The table lists the formation energy and lattice parameter c of 9 crystals of the WC type, calculated with r2SCAN in VASP.

| crystal | formation energy (eV/atom) | c (Å) |
|---|---|---|
| NbS | -1.078 | 3.312 |
| VS | -1.008 | 3.074 |
| TaP | -1.006 | 3.315 |
| ZrC | -0.316 | 2.933 |
| IrMo | -0.203 | 4.459 |
| AgAu | -0.049 | 4.784 |
| NiPt | -0.036 | 4.161 |
| AuPt | 0.048 | 4.853 |
| BiP | 0.320 | 3.749 |

In most pairs, the crystal with the larger lattice parameter c also has the higher formation energy. AgAu and BiP run against this tendency: AgAu has the larger lattice parameter c (4.784 Å against 3.749 Å), yet its formation energy is lower, -0.049 eV/atom against 0.320 eV/atom.